Band gap, Poisson's ratio and transverse speed of sound: crystals that contain magnesium

We calculated the band gap, Poisson's ratio and transverse speed of sound of 9 crystals that contain magnesium with LDA, using SIESTA. The table collects the results.

```
crystal           structure  band gap (eV)  Poisson's ratio  transverse speed of sound (km/s)
MgCdHgSe3              P3m1          0.312            0.392                               1.5
MgCd2Se3               P3m1          1.039            0.386                               1.7
MgHgS2                  R3m          0.812            0.392                               1.7
Mg3Te2Se               P3m1          1.893            0.356                               1.9
Mg3Sb            Cu3Au type          0.000            0.326                               2.3
MgNi2Sn             Heusler          0.000            0.321                               2.7
Mg3P             Cu3Au type          0.000            0.346                               2.8
KMgF3      cubic perovskite          7.373            0.247                               4.1
Mg4SiGe              P4/mmm          0.146            0.177                               4.3
```

Between the band gap and the transverse speed of sound there is no clear pattern here.